# Table of band gap and mean nearest-neighbour distance for crystals that contain scandium

For 10 crystals that contain scandium we give the band gap and mean nearest-neighbour distance. All values were computed with PBE using the unnamed plane-wave code.

```json
[
  {"crystal": "Sc2Al3BN6", "structure": "Cm", "band gap (eV)": 2.555, "mean nearest-neighbour distance (Å)": 1.828},
  {"crystal": "ScZnGaO4", "structure": "Imma", "band gap (eV)": 2.573, "mean nearest-neighbour distance (Å)": 2.027},
  {"crystal": "Lu2ScTiO6", "structure": "I4/m", "band gap (eV)": 0.000, "mean nearest-neighbour distance (Å)": 2.056},
  {"crystal": "ScAuO2", "structure": "R-3m", "band gap (eV)": 1.834, "mean nearest-neighbour distance (Å)": 2.078},
  {"crystal": "ScAlIn2N4", "structure": "Pmmm", "band gap (eV)": 0.825, "mean nearest-neighbour distance (Å)": 2.224},
  {"crystal": "ScBAs2", "structure": "Cm", "band gap (eV)": 0.000, "mean nearest-neighbour distance (Å)": 2.241},
  {"crystal": "Sc2SeC", "structure": "R3m", "band gap (eV)": 0.766, "mean nearest-neighbour distance (Å)": 2.252},
  {"crystal": "ScNi2", "structure": "cubic Laves", "band gap (eV)": 0.000, "mean nearest-neighbour distance (Å)": 2.585},
  {"crystal": "ScFe2", "structure": "P6_3/mmc", "band gap (eV)": 0.000, "mean nearest-neighbour distance (Å)": 2.589},
  {"crystal": "YSc3Cu4", "structure": "Im-3m", "band gap (eV)": 0.000, "mean nearest-neighbour distance (Å)": 2.873}
]
```

The extremes of mean nearest-neighbour distance are YSc3Cu4 with 2.873 Å and Sc2Al3BN6 with 1.828 Å. The mean nearest-neighbour distance tends to fall as the band gap rises. Sc2SeC and Lu2ScTiO6 go against this: Sc2SeC has the larger band gap (0.766 eV against 0.000 eV), yet its mean nearest-neighbour distance is larger (2.252 Å against 2.056 Å).